Calculated effective electron mass and minimum direct gap for crystals that contain strontium

Calculated effective electron mass and minimum direct gap for 14 crystals that contain strontium are tabulated here. Method: PBEsol, program: FLEUR. Structures were relaxed beforehand with r2SCAN. The mean atomic mass follows directly from the formula and is not a calculated value.

| crystal | structure | electron mass (mₑ) | minimum direct gap (eV) | mean atomic mass (u) |
|---|---|---|---|---|
| SrMgTe2 | R-3m | 0.33 | 1.90 | 91.78 |
| Sr3SeS2 | P-3m1 | 0.40 | 2.70 | 67.66 |
| SrMgSe2 | P4/mmm | 0.11 | 0.84 | 67.47 |
| SrCa2As2 | P-3m1 | 0.66 | 1.66 | 63.52 |
| SrHfO3 | cubic perovskite | 0.47 | 3.89 | 62.82 |
| NaSrAs | half-Heusler | 0.17 | 1.39 | 61.84 |
| SrAlSnH | P3m1 | 0.22 | 1.22 | 58.58 |
| SrCu2S2 | I4/mmm | 0.22 | 1.06 | 55.77 |
| SrO | rock salt | 0.51 | 3.30 | 51.81 |
| SrTi2PbO6 | P4/mmm | 0.63 | 2.02 | 48.65 |
| NaSrP | half-Heusler | 0.21 | 1.74 | 47.19 |
| BaSrZrTiO6 | F-43m | 0.58 | 2.36 | 46.00 |
| Sr2SiGeO6 | Fm-3m | 0.24 | 1.33 | 37.19 |
| SrMgO2 | P4/mmm | 0.27 | 1.89 | 35.98 |

The effective electron mass ranges from 0.11 mₑ for SrMgSe2 to 0.66 mₑ for SrCa2As2. The minimum direct gap and the effective electron mass tend to rise together, with some exceptions. The comparison between Sr3SeS2 and SrCa2As2 breaks the pattern. The minimum direct gap is 2.70 eV for Sr3SeS2 and 1.66 eV for SrCa2As2, but the effective electron mass of Sr3SeS2, 0.40 mₑ, is smaller than the 0.66 mₑ found for SrCa2As2. SrTi2PbO6 and SrHfO3 give one more exception. Although the minimum direct gap of SrHfO3 is larger (3.89 eV compared with 2.02 eV), the effective electron mass of SrHfO3 is smaller: 0.47 mₑ compared with 0.63 mₑ for SrTi2PbO6.